Calculated volume per atom and maximum atomic spin moment for crystals of space group C2/m that contain fluorine

For 14 crystals of space group C2/m that contain fluorine, the volume per atom and maximum atomic spin moment were calculated with PBE+U using VASP, and the results are collected in the table below.

| crystal | volume per atom (Å³) | max. spin moment of an atom (μB) |
|---|---|---|
| NaLiNi2F7 | 12.3 | 2.34 |
| NaTi2MnF11 | 13.7 | 4.67 |
| Cs2VCu3F12 | 16.9 | 0.99 |
| Na2Cr2O3F2 | 13.1 | 2.92 |
| LiHf2FeF11 | 14.0 | 3.80 |
| Na5MnF8 | 15.0 | 3.83 |
| Cs2ZrFe3F12 | 18.4 | 3.78 |
| NaVCu2F7 | 13.5 | 1.90 |
| Ti2NiAgF11 | 13.5 | 1.86 |
| VAg5F8 | 16.5 | 1.90 |
| Hf2NiAgF11 | 14.9 | 1.86 |
| Zr2NiAgF11 | 15.1 | 1.86 |
| V4Sn2O9F2 | 12.7 | 1.13 |
| Tl2CoAgF6 | 16.1 | 2.52 |

The maximum atomic spin moment ranges from 0.99 μB for Cs2VCu3F12 up to 4.67 μB for NaTi2MnF11. Within this set, knowing the volume per atom of a crystal says little about its maximum atomic spin moment. A near match in volume per atom, 15.0 Å³ for Na5MnF8 and 14.9 Å³ for Hf2NiAgF11, does not carry over to the maximum atomic spin moment, which is 3.83 μB and 1.86 μB respectively.